# Results for point defects in crystals that contain silicon: gap between filled and empty levels and maximum atomic spin moment

The table lists 13 point defects in crystals that contain silicon with their gap between filled and empty levels and maximum atomic spin moment, all calculated with r2SCAN in VASP. Before these calculations, the structures had been relaxed with PBEsol.

\begin{tabular}{lrrrr}
\hline
crystal & crystal structure & defect & gap between filled and empty levels (eV) & max. spin moment of an atom (μB) \\
\hline
SiGe5N8 & Pm & Ge vacancy (site 3 of 5), cell of 27 atoms & 0.0 & 0.798 \\
Y3SiF5 & P-62m & Y vacancy, cell of 26 atoms & 0.0 & 0.100 \\
Mg2SiSnN4 & I-4 & Mg-on-Si antisite, cell of 40 atoms & 0.0 & 0.248 \\
Na4SiO4 & P-1 & Na vacancy (site 1 of 4), cell of 35 atoms & 0.0 & 0.139 \\
SiGeO4 & C222\_1 & In-doped, cell of 24 atoms & 0.0 & 0.184 \\
Ni2SiO4 & spinel & 25\% Ga & 0.0 & 1.626 \\
Si2SnC3 & I-4m2 & C interstitial, cell of 31 atoms & 0.0 & 0.310 \\
Si4SnC5 & Cm & C vacancy (site 4 of 5), cell of 29 atoms & 0.1 & 0.205 \\
MgSiP2 & I-42d & P vacancy, cell of 31 atoms & 0.1 & 0.116 \\
Si2GeN4 & Cc & Si vacancy (site 1 of 2), cell of 27 atoms & 0.5 & 0.528 \\
Si3Ge3N8 & Cc & N-on-Si antisite (site 1 of 3), cell of 28 atoms & 0.7 & 0.341 \\
Si2N2O & Cmc2\_1 & N vacancy, cell of 29 atoms & 1.3 & 0.181 \\
K2SiF6 & Fm-3m & H interstitial, cell of 37 atoms & 4.7 & 0.391 \\
\hline
\end{tabular}

The largest maximum atomic spin moment in the set belongs to Ni2SiO4 with 25% Ga at 1.626 μB, the smallest to the Y vacancy in Y3SiF5 at 0.100 μB. In this table the maximum atomic spin moment and the gap between filled and empty levels show no clear relation.